# Results on volume per atom, formation energy and Fermi velocity for crystals that contain carbon

Listed below are the volume per atom, formation energy and Fermi velocity of 9 crystals that contain carbon. All values are calculated, with LDA as the method and SIESTA 5.4.2 as the program.

| crystal | volume per atom (Å³) | formation energy (eV/atom) | mean Fermi velocity (×10⁵ m/s) |
|---|---|---|---|
| SiSnC2 (Pmm2) | 14.7 | 0.737 | 6.342 |
| NbGeSnC (R3m) | 18.6 | 0.408 | 6.724 |
| GePbSeC (P3m1) | 19.2 | 0.390 | 8.221 |
| HfSiC2 (Pmm2) | 12.0 | 0.375 | 6.143 |
| Mo2SiC (P-6m2) | 12.1 | -0.169 | 4.284 |
| ZrWC2 (P4/mmm) | 11.1 | -0.420 | 7.550 |
| VPbCO (P3m1) | 15.2 | -0.529 | 5.004 |
| ZrTiC (R3m) | 14.4 | -0.689 | 3.397 |
| Ti2C (R-3m) | 12.6 | -0.741 | 3.043 |

In general, the higher the formation energy, the higher the Fermi velocity, with some exceptions. SiSnC2 and GePbSeC form an exception: the higher formation energy belongs to SiSnC2 (0.737 eV/atom, compared with 0.390 eV/atom), whereas its Fermi velocity (6.342 ×10⁵ m/s) is lower than that of GePbSeC (8.221 ×10⁵ m/s). Among all entries, the Fermi velocity is highest for GePbSeC, with 8.221 ×10⁵ m/s, and lowest for Ti2C, with 3.043 ×10⁵ m/s.